**Results for crystals of three elements: minimum direct gap, linear thermal expansion coefficient at 300 K, Poisson's ratio and density**

Listed below are the minimum direct gap, linear thermal expansion coefficient at 300 K, Poisson's ratio and density of 6 crystals of three elements. All values were calculated at the PBEsol level, with VASP 6.6.1 used throughout.

| crystal | structure | minimum direct gap (eV) | linear thermal expansion at 300 K (×10⁻⁶/K) | Poisson's ratio | density (g/cm³) |
|---|---|---|---|---|---|
| RbLiS | P4/nmm | 2.9 | 28 | 0.24 | 3.0 |
| RbInTe2 | I4/mcm | 1.3 | 28 | 0.25 | 5.3 |
| BaBrF | P4/nmm | 4.7 | 22 | 0.31 | 5.3 |
| Zn3CdS4 | P-43m | 1.7 | 6 | 0.33 | 4.4 |
| Al3InAs4 | Pm | 1.1 | 4 | 0.28 | 4.3 |
| Cd4TeSe3 | Cm | 0.3 | 3 | 0.37 | 5.7 |

Of all entries, Cd4TeSe3 has the highest Poisson's ratio and RbLiS the lowest, with 0.37 and 0.24 respectively. Crystals with a larger linear thermal expansion coefficient at 300 K tend to have a lower Poisson's ratio. A departure from this tendency is seen for BaBrF and Al3InAs4. Although the linear thermal expansion coefficient at 300 K of BaBrF (22 ×10⁻⁶/K) is larger than that of Al3InAs4 (4 ×10⁻⁶/K), its Poisson's ratio is higher, at 0.31 against 0.28.